# Calculated Debye temperature and shear modulus for crystals that contain antimony

Calculated values of Debye temperature and shear modulus are given for 17 crystals that contain antimony. The calculations used PET-OMat-S in UPET. The mean atomic mass column follows directly from each formula and was not calculated.

```
crystal            elastic Debye temperature (K)  shear modulus (GPa)  mean atomic mass (u)
InAu2Sb3 (Imm2)                              127                 11.2                   146
Pt7Sb (Fm-3m)                                172                 31.6                   186
CuPd2Sb (P3m1)                               202                 23.0                   100
Na3Sb (P6_3/mmc)                             217                 11.0                    48
GaIn4SbAs4 (Imm2)                            236                 25.8                    95
In4SbAsP2 (I-42m)                            238                 24.7                    90
AlGa5Sb6 (Cm)                                247                 27.6                    92
Ga4Sb3As (P-43m)                             258                 29.9                    90
Ga3Sb2P (Imm2)                               284                 33.1                    81
TaNbSb2 (Imm2)                               294                 60.5                   129
Ni6SbSe2 (I4mm)                              302                 39.4                    70
MnCoSb (I-4m2)                               304                 42.6                    79
Li2CuSb (F-43m)                              308                 28.5                    50
Al3Ga3Sb2As4 (Cm)                            313                 35.1                    69
MnCrSbP (P3m1)                               314                 38.6                    65
GaInB6Sb8 (Amm2)                             333                 46.6                    76
Al3Ga3Sb2N4 (Cm)                             432                 55.4                    49
```

The Debye temperature and the shear modulus broadly move together: crystals with a higher Debye temperature generally have a higher shear modulus. MnCrSbP and TaNbSb2 run against this: MnCrSbP has the higher Debye temperature (314 K against 294 K), yet its shear modulus is lower, 38.6 GPa against 60.5 GPa. Another exception is In4SbAsP2. Although it has a higher Debye temperature than Pt7Sb (238 K compared with 172 K), its shear modulus of 24.7 GPa is lower than the 31.6 GPa found for Pt7Sb. The shear modulus of TaNbSb2 is the highest in the table, at 60.5 GPa, and that of Na3Sb the lowest, at 11.0 GPa. Calculations of this kind do not show whether all of these crystals can be made, and some exist only on paper.